The table below gives the band gap, ionisation energy and electron affinity of 10 films with (001) faces that contain oxygen, as calculated with PBEsol in CP2K. Structural relaxation preceded these calculations and was carried out with PBE.

| crystal | crystal structure | film | band gap (eV) | ionisation energy (eV) | electron affinity (eV) |
|---|---|---|---|---|---|
| Ba2HfO4(001) | I4/mmm | 13.5 Å | 2.925 | 3.7 | 0.8 |
| RbBiO2(001) | C2/c | 10.1 Å | 2.052 | 4.4 | 2.3 |
| MgTi2O5(001) | Cmcm | 10.1 Å | 2.140 | 6.3 | 4.1 |
| LuTaO4(001) | P2/c | 7.9 Å | 3.096 | 6.3 | 3.2 |
| ScAlO3(001) | C2/m | 5.8 Å | 3.317 | 6.6 | 3.3 |
| ZrHfO4(001) | P2_1/c | 10.8 Å | 3.520 | 6.7 | 3.2 |
| SrMoO4(001) | I4_1/a | 6.1 Å | 3.815 | 7.1 | 3.3 |
| TiO2(001) | C2/m | 12.7 Å | 2.450 | 7.1 | 4.7 |
| HfO2(001) | Pbca | 15.3 Å | 3.713 | 7.3 | 3.5 |
| CdSnO3(001) | C2/m | 7.2 Å | 1.172 | 7.7 | 6.5 |

Taken as a whole, the table shows a larger electron affinity for crystals whose ionisation energy is higher. An exception is found in ZrHfO4(001) and MgTi2O5(001). The ionisation energy of ZrHfO4(001) is higher (6.7 eV against 6.3 eV), but its electron affinity, at 3.2 eV, is smaller than that of MgTi2O5(001), at 4.1 eV. Of the crystals listed, 3 contain hafnium. Their mean electron affinity is 2.5 eV, compared with 3.9 eV for the others. The values of electron affinity lie between 0.8 eV, found for Ba2HfO4(001), and 6.5 eV, found for CdSnO3(001).